# Palladium-doped crystals and their calculated distance to the site's neighbours, substitution energy and change in volume per atom

We list below the distance to the site's neighbours, substitution energy and change in volume per atom of 10 palladium-doped crystals. None of these numbers is measured: all come from r2SCAN calculations run in the unnamed plane-wave code.

| crystal | crystal structure | defect | mean distance to neighbours (Å) | substitution energy (eV) | change in volume (%) |
|---|---|---|---|---|---|
| TiN | rock salt | Pd-doped, cell of 54 atoms | 2.3111 | 6.165 | 1.0 |
| ZnS | zinc blende | Pd-doped, cell of 32 atoms | 2.4008 | 2.938 | 0.5 |
| Pt2Si3 | P6_3/mmc | Pd-doped, cell of 30 atoms | 2.5407 | 0.681 | −0.1 |
| CuRh2Si | Heusler | Pd-doped, cell of 32 atoms | 2.5566 | 0.206 | 0.3 |
| AlNi | R-3m | Pd-doped, +1.6% biaxial strain in the (0001) plane, cell of 32 atoms | 2.6874 | −0.665 | 0.6 |
| V3Cu2 | I4/mmm | Pd-doped, cell of 25 atoms | 2.7354 | −0.671 | 1.1 |
| Pt3Ru2 | R-3m | Pd-doped, cell of 35 atoms | 2.7856 | −0.104 | −0.1 |
| AgAu3 | Cu3Au type | Pd-doped, cell of 32 atoms | 2.8915 | −0.142 | −0.5 |
| LuCu5 | F-43m | Pd-doped, cell of 24 atoms | 2.9062 | −1.148 | 0.4 |
| ZrAg | P4/nmm | Pd-doped, cell of 32 atoms | 3.1073 | −1.133 | −0.5 |

As a rule of thumb, a larger distance to the site's neighbours goes with a lower substitution energy in this table, with some exceptions. Pd-doped Pt3Ru2 and Pd-doped AlNi go against the tendency. Although the distance to the site's neighbours of Pd-doped Pt3Ru2 is larger (2.7856 Å versus 2.6874 Å), its substitution energy is higher than that of Pd-doped AlNi (−0.104 eV versus −0.665 eV). Pd-doped AgAu3 and Pd-doped V3Cu2 also go against the tendency. Although Pd-doped AgAu3 has the larger distance to the site's neighbours (2.8915 Å compared with 2.7354 Å), its substitution energy (−0.142 eV) is higher than that of Pd-doped V3Cu2 (−0.671 eV). The substitution energy ranges from −1.148 eV for Pd-doped LuCu5 up to 6.165 eV for Pd-doped TiN.

Defect energies are for atoms exchanged with the pure elements, and the defects are neutral.